# Calculated Drude plasma energy, volume per atom and c-axis product of resistivity and mean free path of crystals that contain lead

We report calculated Drude plasma energy, volume per atom and c-axis product of resistivity and mean free path for 10 crystals that contain lead. Calculations used PBEsol in VASP.

```json
[
  {"crystal": "MgPb (NiAs type)", "Drude plasma energy (eV)": 6.892, "volume per atom (Å³)": 27.462, "c-axis product of resistivity and mean free path (×10⁻¹⁶ Ω m²)": 10.7},
  {"crystal": "CaAl2Pb2 (P-3m1)", "Drude plasma energy (eV)": 2.834, "volume per atom (Å³)": 26.794, "c-axis product of resistivity and mean free path (×10⁻¹⁶ Ω m²)": 72.4},
  {"crystal": "CaPb (P4/mmm)", "Drude plasma energy (eV)": 6.252, "volume per atom (Å³)": 28.708, "c-axis product of resistivity and mean free path (×10⁻¹⁶ Ω m²)": 32.0},
  {"crystal": "IrRuGePb (P4mm)", "Drude plasma energy (eV)": 4.660, "volume per atom (Å³)": 16.196, "c-axis product of resistivity and mean free path (×10⁻¹⁶ Ω m²)": 10.9},
  {"crystal": "AlPb (P4/mmm)", "Drude plasma energy (eV)": 10.448, "volume per atom (Å³)": 24.127, "c-axis product of resistivity and mean free path (×10⁻¹⁶ Ω m²)": 6.8},
  {"crystal": "KPb (P4/mmm)", "Drude plasma energy (eV)": 6.071, "volume per atom (Å³)": 33.741, "c-axis product of resistivity and mean free path (×10⁻¹⁶ Ω m²)": 70.6},
  {"crystal": "LaRhPb3 (I4mm)", "Drude plasma energy (eV)": 3.121, "volume per atom (Å³)": 26.903, "c-axis product of resistivity and mean free path (×10⁻¹⁶ Ω m²)": 25.5},
  {"crystal": "PtPb (NiAs type)", "Drude plasma energy (eV)": 6.716, "volume per atom (Å³)": 21.942, "c-axis product of resistivity and mean free path (×10⁻¹⁶ Ω m²)": 14.7},
  {"crystal": "TaPbSe2 (P-6m2)", "Drude plasma energy (eV)": 4.353, "volume per atom (Å³)": 23.738, "c-axis product of resistivity and mean free path (×10⁻¹⁶ Ω m²)": 53.9},
  {"crystal": "InPb (R-3m)", "Drude plasma energy (eV)": 8.401, "volume per atom (Å³)": 28.067, "c-axis product of resistivity and mean free path (×10⁻¹⁶ Ω m²)": 9.7}
]
```

The largest c-axis product of resistivity and mean free path is found for CaAl2Pb2, the smallest c-axis product of resistivity and mean free path for AlPb. The data show a general trend of Drude plasma energy falling with increasing c-axis product of resistivity and mean free path. Compared with LaRhPb3, KPb has a larger c-axis product of resistivity and mean free path (70.6 ×10⁻¹⁶ Ω m² against 25.5 ×10⁻¹⁶ Ω m²), while its Drude plasma energy is higher (6.071 eV against 3.121 eV).